Computed net spin moment per atom, surface energy and work function for films with (110) faces

For 15 films with (110) faces we calculated the net spin moment per atom, surface energy and work function with PBEsol, using VASP. The results are collected in the table below.

| crystal | crystal structure | film | net moment per atom (μB) | surface energy (J/m²) | work function (eV) |
|---|---|---|---|---|---|
| TiTaCoRu(110) | P4mm | 4.3 Å | 0.000 | 2.3 | 4.4 |
| HfCo(110) | CsCl type | 13.2 Å | 0.138 | 1.9 | 4.1 |
| FeCoB(110) | Fmmm | 3.6 Å | 1.090 | 3.0 | 4.5 |
| CoNi(110) | P4/mmm | 5.2 Å | 1.242 | 2.8 | 5.0 |
| FeCoNi2(110) | Pmmm | 8.0 Å | 1.429 | 2.4 | 5.1 |
| Ti2ZnAg(110) | P4/mmm | 4.0 Å | 0.541 | 1.7 | 4.0 |
| MnAlNi2(110) | Heusler | 4.0 Å | 1.101 | 2.0 | 4.6 |
| FeCo(110) | CsCl type | 9.9 Å | 2.211 | 2.6 | 5.0 |
| TiNi2W(110) | P4/mmm | 3.7 Å | 0.000 | 2.4 | 4.1 |
| CrCo2Si(110) | Heusler | 5.9 Å | 0.561 | 2.4 | 4.8 |
| TiFeSb(110) | half-Heusler | 10.4 Å | 0.218 | 1.7 | 4.2 |
| MnFe(110) | CsCl type | 5.9 Å | 1.666 | 3.1 | 5.0 |
| Co5Pd(110) | P4/mmm | 7.2 Å | 1.506 | 2.5 | 4.8 |
| Fe2RuPb(110) | Heusler | 4.3 Å | 1.472 | 0.9 | 4.4 |
| Co3IrRu(110) | I4mm | 7.4 Å | 0.891 | 3.0 | 5.1 |

Of the crystals in the table, 4 contain titanium. Their mean net spin moment per atom is 0.190 μB, whereas the remaining crystals average 1.210 μB. In general, the net spin moment per atom tends to be larger where the work function is larger. Co3IrRu(110) and Co5Pd(110) depart from this pattern: with 5.1 eV against 4.8 eV, Co3IrRu(110) has the larger work function, yet its net spin moment per atom of 0.891 μB is smaller than the 1.506 μB found for Co5Pd(110). CrCo2Si(110) and Fe2RuPb(110) likewise run against the trend, since CrCo2Si(110) has the larger work function (4.8 eV against 4.4 eV) but a smaller net spin moment per atom (0.561 μB against 1.472 μB).